# Volume per atom, formation energy and effective electron mass for a set of crystals of space group P4/mmm

The table covers 10 crystals of space group P4/mmm. Each row gives volume per atom, formation energy and effective electron mass as calculated with PBE, using VASP.

```
crystal     volume per atom (Å³)  formation energy (eV/atom)  electron mass (mₑ)
Y2ScAlO6                    11.6                     -3.1057                 0.5
CaCdF4                      13.9                     -3.0540                 0.5
CaHf2PbO6                   14.1                     -2.9108                 0.6
TaInSn2O6                   14.1                     -1.6827                 0.3
BaSn3Pb2O9                  14.3                     -1.6220                 0.2
CaTiSeO2                    16.2                     -2.3085                 0.5
Ca6AsPCl6                   27.1                     -2.0307                 0.5
LiTlBr2                     27.7                     -1.0834                 0.4
K2SnPbBr6                   41.6                     -1.2443                 0.2
CsPbI2Cl                    47.3                     -1.2651                 0.2
```

The volume per atom is largest for CsPbI2Cl, at 47.3 Å³, and smallest for Y2ScAlO6, at 11.6 Å³. I see a tendency for the formation energy to be higher in crystals whose volume per atom is larger. Compare CaTiSeO2 with TaInSn2O6. The volume per atom is 16.2 Å³ for CaTiSeO2 and 14.1 Å³ for TaInSn2O6. The formation energy is -2.3085 eV/atom and -1.6827 eV/atom. So CaTiSeO2 has the larger volume per atom and yet the lower formation energy. Nearly the same volume per atom, 13.9 Å³ for CaCdF4 and 14.1 Å³ for TaInSn2O6, comes here with clearly different values of formation energy: -3.0540 eV/atom and -1.6827 eV/atom. The volumes here come from PBE, which usually overestimates them slightly, so the densities run slightly low. Whether all of these crystals can be made is not something these calculations show, and some exist only on paper.